The 20 films that contain aluminium in the following table were each treated with PBE in GPAW 26.7.0, and the table shows the calculated density of states near the Fermi level and work function. The geometries come from an earlier relaxation with LDA.

| crystal | crystal structure | film | DOS within 0.2 eV of the Fermi level (states/eV per atom) | work function (eV) |
|---|---|---|---|---|
| Al5W(10-10) | P6_322 | 12.6 Å | 0.34 | 4.130 |
| TiAl2Ru3(110) | – | 12 Å, Ti at the surface | 0.62 | 4.694 |
| Al2Fe4Ni3(10-10) | – | 10 Å, Al at the surface | 0.96 | 4.237 |
| Al5Cu(001) | P2/m | 6.7 Å | 0.53 | 4.042 |
| Al3Co(111) | – | 11 Å, Al at the surface | 0.47 | 4.252 |
| AlRu(110) | – | 12 Å, Al at the surface | 0.89 | 4.713 |
| Ti4Al(10-10) | – | 13 Å, Al at the surface | 0.97 | 4.594 |
| Al5Cu2(010) | P-1 | 5.7 Å | 0.42 | 4.172 |
| TiTaAl4(100) | P2/m | 18.1 Å | 0.43 | 4.110 |
| ZrAl2Ru3(110) | – | 12 Å, Zr at the surface | 0.77 | 4.344 |
| Al9Co5Ag6(111) | – | 11 Å, Ag at the surface | 0.47 | 4.745 |
| Al9Co5Sb6(111) | – | 11 Å, Sb at the surface | 0.59 | 3.623 |
| Ti2AlSi3(010) | – | 8 Å, Al at the surface | 0.67 | 4.348 |
| KYAl8(010) | C2/m | 8.6 Å | 0.41 | 3.806 |
| TiAl3(100) | I4/mmm | 7.6 Å | 0.72 | 4.355 |
| MgAl2Ru3(110) | – | 12 Å, Mg at the surface | 1.04 | 3.888 |
| HfAlAu4(110) | – | 9 Å, Hf at the surface | 0.43 | 4.566 |
| Al2Ru(111) | antifluorite | 13.3 Å | 0.39 | 4.465 |
| Al6CuIrMo(100) | I4mm | 8.0 Å | 0.49 | 4.318 |
| Mn3Al3Ir2(0001) | – | 8 Å, Al at the surface | 0.85 | 4.601 |

For this set of crystals, the density of states near the Fermi level neither rises nor falls consistently with the work function. With a work function of 4.566 eV, HfAlAu4(110) is very close to Mn3Al3Ir2(0001) (4.601 eV), but the density of states near the Fermi level differs markedly between the two (0.43 states/eV per atom against 0.85 states/eV per atom).